Here are 6 crystals that contain tellurium with their elastic constant C11, Debye temperature, volume per atom and formation energy, all calculated with vdW-DF-C09 in SIESTA 5.4.2.

```
crystal      structure  C11 (GPa)  elastic Debye temperature (K)  volume per atom (Å³)  formation energy (eV/atom)
Cs2HgTe        Heusler      25.51                            121                  40.5                       -0.91
Zn2TeSe           P3m1      94.38                            232                  25.3                       -0.40
In2Te5            I4/m      56.11                            154                  33.6                       -0.19
Ge3Te2Se          P3m1     114.68                            272                  25.9                       -0.19
In3AgSb2Te2      P-4m2      67.32                            173                  34.7                       -0.09
BaCd2TeC          P3m1      80.53                            222                  25.2                       -0.01
```

The elastic constant C11 and the Debye temperature rank the crystals in exactly the same way.